# Summary of density of states near the Fermi level and Fermi velocity across crystals of space group Pmmn

For 7 crystals of space group Pmmn, the table lists density of states near the Fermi level and Fermi velocity. These are calculated values, obtained with PBE in CP2K 2026.2. These calculations start from structures relaxed earlier with PBEsol. I worked out the mean atomic mass from each formula, so it isn't a product of the calculations.

| crystal | DOS within 0.2 eV of the Fermi level (states/eV per atom) | mean atomic mass (u) | mean Fermi velocity (×10⁵ m/s) |
|---|---|---|---|
| CuRh | 1.296 | 83.23 | 2.452 |
| CuIr | 1.034 | 127.88 | 2.862 |
| CuPt | 0.816 | 129.31 | 3.690 |
| PtIr | 1.084 | 193.65 | 4.055 |
| NiSi | 0.277 | 43.39 | 5.808 |
| AlCu | 0.237 | 45.26 | 8.399 |
| CuAu | 0.275 | 130.26 | 10.413 |

On the whole, crystals with a higher density of states near the Fermi level have a lower Fermi velocity, though not without exceptions. PtIr has a higher density of states near the Fermi level than CuIr (1.084 states/eV per atom against 1.034 states/eV per atom), but its Fermi velocity, 4.055 ×10⁵ m/s, is higher than that of CuIr, 2.862 ×10⁵ m/s.

The density of states near the Fermi level hardly differs between NiSi (0.277 states/eV per atom) and CuAu (0.275 states/eV per atom), whereas the Fermi velocity does: 5.808 ×10⁵ m/s for NiSi, 10.413 ×10⁵ m/s for CuAu. Of all the crystals here, CuAu has the highest Fermi velocity (10.413 ×10⁵ m/s) and CuRh the lowest (2.452 ×10⁵ m/s).